Crystals with the rock-salt structure compared by density of states near the Fermi level, elastic constant C12 and elastic constant C11

For 14 crystals with the rock-salt structure we calculated the density of states near the Fermi level, elastic constant C12 and elastic constant C11 with PBE, running VASP 6.6.1, and the results are summarised below.

| crystal | DOS within 0.2 eV of the Fermi level (states/eV per atom) | C12 (GPa) | C11 (GPa) |
|---|---|---|---|
| ErS | 3.610 | 10.39 | 184 |
| ScTe | 0.794 | 17.77 | 155 |
| LaS | 0.588 | 24.55 | 194 |
| YAs | 0.111 | 25.15 | 181 |
| HgTe | 0.634 | 33.07 | 75 |
| AlAs | 0.420 | 42.93 | 161 |
| TbO | 2.506 | 52.90 | 275 |
| InS | 0.511 | 54.08 | 65 |
| YO | 0.407 | 56.57 | 301 |
| LaO | 0.524 | 65.42 | 247 |
| SnC | 0.445 | 79.51 | 242 |
| GeC | 0.435 | 108.19 | 271 |
| MoC | 0.645 | 171.73 | 660 |
| SiC | 0.153 | 174.08 | 387 |

On the whole, the elastic constant C11 is higher where the elastic constant C12 is higher. The tendency does not hold for InS against ErS: the elastic constant C12 is higher for InS (54.08 GPa against 10.39 GPa), whereas its elastic constant C11 is lower (65 GPa against 184 GPa). A second case of this kind involves AlAs and LaS: with an elastic constant C12 of 42.93 GPa against 24.55 GPa, AlAs has the higher elastic constant C12 of the two, but an elastic constant C11 of 161 GPa, which is lower than the 194 GPa found for LaS.